Let us work through a set of 9 crystals of space group P4/nmm that contain silver. Their Grüneisen parameter, elastic constant C13, entropy at 298 K and heat capacity at 300 K were calculated with UPET at the PET-OMAD-S level and are listed below.

| crystal | Grüneisen parameter at 300 K | C13 (GPa) | entropy at 298 K (J/(K·mol of atoms)) | isobaric heat capacity at 300 K (J/(K·mol of atoms)) |
|---|---|---|---|---|
| LaAgPb2 | 2.14 | 39.20 | 54 | 25.7 |
| BaAgTeF | 1.95 | 37.37 | 44 | 25.2 |
| YAgSb2 | 1.99 | 53.84 | 43 | 25.0 |
| SrAgTeF | 1.65 | 40.36 | 42 | 24.7 |
| HfAg | 1.76 | 95.21 | 40 | 24.6 |
| CaAgTeF | 2.12 | 44.44 | 39 | 24.9 |
| BaAgSF | 1.81 | 41.54 | 38 | 24.5 |
| ZrAg | 1.70 | 86.92 | 38 | 24.4 |
| TiAg | 1.94 | 91.25 | 34 | 24.1 |

Reading down the elastic constant C13 column, HfAg has the highest value at 95.21 GPa, and BaAgTeF has the lowest at 37.37 GPa. Here the two properties run against each other: where the heat capacity at 300 K is higher, the elastic constant C13 is usually lower. An exception appears with YAgSb2 and SrAgTeF. Although YAgSb2 has the higher heat capacity at 300 K (25.0 J/(K·mol of atoms) against 24.7 J/(K·mol of atoms)), its elastic constant C13 of 53.84 GPa is higher than the 40.36 GPa of SrAgTeF. The same kind of exception turns up again for HfAg and ZrAg. Here HfAg has the higher heat capacity at 300 K, 24.6 J/(K·mol of atoms) against 24.4 J/(K·mol of atoms) for ZrAg, yet its elastic constant C13 of 95.21 GPa is higher than the 86.92 GPa found for ZrAg.